**Point defects in crystals that contain oxygen: maximum atomic spin moment and density of states near the Fermi level**

The table below lists the maximum atomic spin moment and density of states near the Fermi level of 7 point defects in crystals that contain oxygen, all calculated with r2SCAN in the unnamed code. For the geometry, we relied on structures that had already been relaxed with PBE.

```json
[
  {"crystal": "TiAlO3", "crystal structure": "R-3", "defect": "Zr-doped, cell of 40 atoms", "max. spin moment of an atom (μB)": 0.79, "DOS within 0.4 eV of the Fermi level (states/eV per atom)": 0.15},
  {"crystal": "Sr3VRuO7", "crystal structure": "I4mm", "defect": "V interstitial, cell of 25 atoms", "max. spin moment of an atom (μB)": 1.65, "DOS within 0.4 eV of the Fermi level (states/eV per atom)": 0.38},
  {"crystal": "GaInCuO4", "crystal structure": "R3m", "defect": "Ga vacancy, cell of 27 atoms", "max. spin moment of an atom (μB)": 0.79, "DOS within 0.4 eV of the Fermi level (states/eV per atom)": 0.21},
  {"crystal": "InAg3O2", "crystal structure": "R-3m", "defect": "Ni-doped, cell of 24 atoms", "max. spin moment of an atom (μB)": 0.79, "DOS within 0.4 eV of the Fermi level (states/eV per atom)": 0.18},
  {"crystal": "V2In2S3O3", "crystal structure": "C2", "defect": "16.7% Cl", "max. spin moment of an atom (μB)": 1.59, "DOS within 0.4 eV of the Fermi level (states/eV per atom)": 0.24},
  {"crystal": "FeRuBi2O6", "crystal structure": "R3", "defect": "Li interstitial, cell of 31 atoms", "max. spin moment of an atom (μB)": 3.65, "DOS within 0.4 eV of the Fermi level (states/eV per atom)": 0.31},
  {"crystal": "Cu2As2O7", "crystal structure": "C2", "defect": "16.7% Ag", "max. spin moment of an atom (μB)": 0.71, "DOS within 0.4 eV of the Fermi level (states/eV per atom)": 0.03}
]
```

The density of states near the Fermi level ranges from 0.03 states/eV per atom for Cu2As2O7 with 16.7% Ag up to 0.38 states/eV per atom for the V interstitial in Sr3VRuO7. A larger maximum atomic spin moment mostly goes with a higher density of states near the Fermi level here, although the trend is not strict. Not every crystal fits, though. The Li interstitial in FeRuBi2O6 has a larger maximum atomic spin moment than the V interstitial in Sr3VRuO7 (3.65 μB against 1.65 μB), yet a lower density of states near the Fermi level (0.31 states/eV per atom against 0.38 states/eV per atom).